Calculated elastic constant C13, maximum zone-centre phonon frequency without LO shift, density and elastic constant C44 of crystals that contain oxygen

The table below lists the elastic constant C13, maximum zone-centre phonon frequency without LO shift, density and elastic constant C44 of 12 crystals that contain oxygen, all calculated with MACE-MPA-0 in MACE 0.3.16.

| crystal | C13 (GPa) | max. phonon at Γ, no LO shift (cm⁻¹) | density (g/cm³) | C44 (GPa) |
|---|---|---|---|---|
| CaEuTi2O6 (P4/mmm) | 106 | 701.8 | 5.299 | 97.03 |
| MgBe3O4 (I-42m) | 134 | 762.5 | 2.922 | 134.11 |
| ScAl3O6 (P-3m1) | 122 | 731.5 | 3.696 | 138.13 |
| CaSnO2 (R3m) | 39 | 443.9 | 4.616 | 39.36 |
| MgSc2O4 (R3m) | 76 | 584.5 | 3.394 | 60.52 |
| MoTeO6 (P4/mmm) | 28 | 753.8 | 4.709 | 63.66 |
| Sc2AsO (R-3m) | 79 | 217.0 | 4.743 | 63.17 |
| KNa2AgO2 (I4mm) | 26 | 483.9 | 3.241 | 1.06 |
| LiAsO2 (R-3m) | 41 | 422.1 | 4.256 | 22.38 |
| ZrCoO3 (R-3) | 102 | 619.4 | 5.448 | 56.58 |
| TaRuPb2O6 (P4/mmm) | 121 | 663.6 | 9.786 | 42.89 |
| Al2FeRuO6 (R3) | 117 | 600.1 | 5.190 | 63.98 |

In general, a higher elastic constant C44 goes along with a higher elastic constant C13 in this set. The tendency does not hold for every pair. MoTeO6 has the higher elastic constant C44 (63.66 GPa against 42.89 GPa for TaRuPb2O6), yet its elastic constant C13 of 28 GPa is lower than that of TaRuPb2O6, at 121 GPa. Although the elastic constant C44 of MoTeO6 (63.66 GPa) is almost equal to that of Sc2AsO (63.17 GPa), their elastic constants C13 differ markedly, at 28 GPa and 79 GPa. Among the entries, MgBe3O4 has the highest elastic constant C13 at 134 GPa, while KNa2AgO2 has the lowest, at 26 GPa.